## Films that contain thallium: surface energy and band gap

This table collects calculated surface energy and band gap for 12 films that contain thallium, obtained with PBEsol as implemented in GPAW 26.7.0.

| crystal | crystal structure | film | surface energy (J/m²) | band gap (eV) |
|---|---|---|---|---|
| KTlBr2(11-20) | P-3m1 | 4.5 Å | 0.15 | 3.435 |
| TlCuSe2(110) | I-42d | 8.3 Å | 0.36 | 0.196 |
| ZnTl2GeSe4(100) | I-42m | 11.9 Å | 0.26 | 0.562 |
| RbTlO(100) | P4/nmm | 12.7 Å | 0.12 | 0.512 |
| NaTl(001) | Fd-3m | 7.5 Å | 0.44 | 0.000 |
| Li2TlCd(110) | F-43m | 9.5 Å | 0.72 | 0.000 |
| TlNi2S2(100) | I4/mmm | 5.6 Å | 0.55 | 0.000 |
| TlCu2Te2(100) | I4/mmm | 5.9 Å | 0.39 | 0.000 |
| TlMo3Se3(0001) | P6_3/m | 8.9 Å | 1.07 | 0.000 |
| TlMo3Te3(0001) | P6_3/m | 4.6 Å | 0.93 | 0.000 |
| TlCu2Se2(101) | I4/mmm | 7.3 Å | 0.38 | 0.000 |
| KTlO(010) | C2/m | 7.2 Å | 0.31 | 1.422 |

The surface energy ranges from 0.12 J/m² for RbTlO(100) to 1.07 J/m² for TlMo3Se3(0001). There is a tendency for the surface energy to be lower where the band gap is larger. For KTlO(010) and RbTlO(100), the tendency is reversed. Although KTlO(010) has the larger band gap (1.422 eV against 0.512 eV), its surface energy of 0.31 J/m² is higher than that of RbTlO(100), 0.12 J/m².